Crystals of three elements, with computed band gap and mean nearest-neighbour distance

Listed below are the band gap and mean nearest-neighbour distance of 9 crystals of three elements. None of the values is taken from experiment: each was calculated with PW91, with SIESTA 5.4.2 used for the runs.

| crystal | structure | band gap (eV) | mean nearest-neighbour distance (Å) |
|---|---|---|---|
| ScGaAs2 | R-3m | 0.00 | 2.736 |
| YPtBi | half-Heusler | 0.00 | 2.921 |
| Lu2MgAl | Heusler | 0.00 | 3.110 |
| BaSrSi12 | Amm2 | 0.00 | 2.530 |
| W2MoO9 | Cmmm | 0.19 | 1.914 |
| Ga3AsP2 | Imm2 | 0.98 | 2.415 |
| SnSiO4 | I4_1/a | 1.36 | 1.755 |
| LiNbO3 | C2/m | 3.50 | 1.989 |
| LiAlO2 | R-3m | 6.01 | 1.987 |

The table may be divided into the 4 crystals that contain oxygen and the others. The mean band gap is 2.77 eV in the first group and 0.20 eV in the second. A tendency can be seen in the table: where the band gap is larger, the mean nearest-neighbour distance is usually smaller. The trend does not hold for LiNbO3 and W2MoO9: although LiNbO3 has the larger band gap of the two (3.50 eV against 0.19 eV), its mean nearest-neighbour distance of 1.989 Å is larger than the 1.914 Å of W2MoO9.